The table below lists the density of states near the Fermi level and net spin moment per atom of 6 crystals of three elements, calculated with PBEsol in FLEUR MaX-R8.1. The column with the mean atomic mass was not calculated in the simulations but taken from the formula of each crystal.

```json
[
  {"crystal": "Ni2PdPt", "structure": "Pmm2", "DOS within 0.2 eV of the Fermi level (states/eV per atom)": 1.72, "net moment per atom (μB)": 0.5, "mean atomic mass (u)": 105},
  {"crystal": "Mn2Ni3Pt3", "structure": "P4mm", "DOS within 0.2 eV of the Fermi level (states/eV per atom)": 1.03, "net moment per atom (μB)": 1.1, "mean atomic mass (u)": 109},
  {"crystal": "Fe6NiPt", "structure": "P4/mmm", "DOS within 0.2 eV of the Fermi level (states/eV per atom)": 0.98, "net moment per atom (μB)": 2.1, "mean atomic mass (u)": 74},
  {"crystal": "Fe2Co3Ni3", "structure": "P-4m2", "DOS within 0.2 eV of the Fermi level (states/eV per atom)": 0.75, "net moment per atom (μB)": 1.5, "mean atomic mass (u)": 58},
  {"crystal": "CoCu4Ag3", "structure": "Pmm2", "DOS within 0.2 eV of the Fermi level (states/eV per atom)": 0.72, "net moment per atom (μB)": 0.2, "mean atomic mass (u)": 80},
  {"crystal": "BaFeO3", "structure": "cubic perovskite", "DOS within 0.2 eV of the Fermi level (states/eV per atom)": 0.23, "net moment per atom (μB)": 0.7, "mean atomic mass (u)": 48}
]
```

The density of states near the Fermi level ranges from 0.23 states/eV per atom for BaFeO3 to 1.72 states/eV per atom for Ni2PdPt. In most cases, the crystals whose density of states near the Fermi level is higher are also those whose mean atomic mass is higher. Not every pair fits. Take Ni2PdPt (density of states near the Fermi level 1.72 states/eV per atom, mean atomic mass 105 u) and Mn2Ni3Pt3 (density of states near the Fermi level 1.03 states/eV per atom, mean atomic mass 109 u): Ni2PdPt has the higher density of states near the Fermi level, yet its mean atomic mass is lower.